Calculated volume per atom and Debye temperature across crystals that contain yttrium

In what follows, 15 crystals that contain yttrium are compared by their volume per atom and Debye temperature, all calculated with MACE-MPA-0 in MACE 0.3.16.

\begin{tabular}{lrrr}
\hline
crystal & structure & volume per atom (Å³) & elastic Debye temperature (K) \\
\hline
YSc4N5 & C2/m & 12.2 & 807.56 \\
KYCo2O6 & P4/mmm & 11.0 & 503.28 \\
LaY5Nb2O14 & C2/m & 13.8 & 494.67 \\
Y2Si3O9 & P6\_3/mcm & 13.7 & 480.48 \\
Y2PN & P4/mmm & 19.0 & 478.98 \\
LaYTaNbO8 & P2 & 13.4 & 420.34 \\
LaYTi2O6 & P-3m1 & 13.6 & 419.50 \\
LaYTaNbO8 & C2 & 13.5 & 413.20 \\
YCo4Ni & Cmmm & 13.9 & 398.78 \\
CeYO3 & P3m1 & 14.7 & 324.30 \\
YIr5 & P6/mmm & 17.6 & 290.26 \\
Y2ScAu3O6 & C2/m & 16.2 & 283.72 \\
YAlAsN & P3m1 & 20.7 & 247.65 \\
Y2Mg3As4 & P-43m & 29.5 & 210.72 \\
Y2InTl5 & I4/mmm & 26.9 & 167.24 \\
\hline
\end{tabular}

Crystals with a higher Debye temperature mostly have a smaller volume per atom. An exception appears with Y2PN and YCo4Ni. Although Y2PN has the higher Debye temperature (478.98 K against 398.78 K), its volume per atom of 19.0 Å³ is larger than the 13.9 Å³ of YCo4Ni.